## Calculated density, formation energy and volume per atom of crystals that contain silicon

Listed here are the density, formation energy and volume per atom of 14 crystals that contain silicon, each value calculated with MS-B86bl in VASP.

\begin{tabular}{lrrr}
\hline
crystal & density (g/cm³) & formation energy (eV/atom) & volume per atom (Å³) \\
\hline
TiSi3O8 (Pmmm) & 4.14 & -2.564 & 8.69 \\
Si3SnO8 (Pmmm) & 5.03 & -2.107 & 9.11 \\
SiSn6O8 (F-43m) & 5.12 & -1.442 & 18.78 \\
SiPb6O8 (F-43m) & 7.46 & -1.310 & 20.77 \\
Ti2PdSi2 (P4/mbm) & 5.80 & -0.804 & 14.79 \\
Ti2RuSi2 (P4/mbm) & 5.75 & -0.781 & 14.60 \\
TiSi (Pnma) & 4.24 & -0.737 & 14.88 \\
TiTaSi2 (P2\_1/m) & 7.91 & -0.551 & 14.96 \\
Cu6SiO8 (F-43m) & 3.94 & -0.497 & 15.11 \\
NbMo2Si6 (C222) & 6.09 & -0.456 & 13.73 \\
Pd3RuSi8 (Pm-3m) & 5.74 & -0.244 & 15.55 \\
SiGe (P3m1) & 3.90 & 0.034 & 21.45 \\
SiPbAs2 (I-42d) & 6.33 & 0.064 & 25.25 \\
SiSn (P3m1) & 4.42 & 0.193 & 27.56 \\
\hline
\end{tabular}

The density ranges from 3.90 g/cm³ for SiGe to 7.91 g/cm³ for TiTaSi2. Sorting the crystals by density does not bring their volume per atom into any recognisable order. The density follows from two quantities, the mean atomic mass and the volume per atom. Dividing the first (in u) by the second (in Å³) and multiplying by 1.6605 yields g/cm³. In density, Si3SnO8 and SiSn6O8 are almost equal, at 5.03 g/cm³ and 5.12 g/cm³. In volume per atom they are not, at 9.11 Å³ and 18.78 Å³.